# Crystals of space group Pnma, calculated minimum direct gap and effective electron mass

This table holds calculated minimum direct gap and effective electron mass for 13 crystals of space group Pnma. The method is rev-vdW-DF2, and the program is VASP.

```
crystal  minimum direct gap (eV)  electron mass (mₑ)
BiSI                        1.72                0.33
As2S3                       1.16                0.35
SbSI                        1.58                0.32
SnICl                       2.40                0.45
BiSBr                       1.90                0.38
PbICl                       2.74                0.37
MoS3                        0.93                1.08
HgS                         1.71                0.32
HgO                         1.41                1.10
BiSCl                       1.86                0.76
AsSI                        1.49                0.24
SbSCl                       1.70                0.71
AsPO4                       4.74                1.17
```

In this table, minimum direct gap and effective electron mass show no clear relation.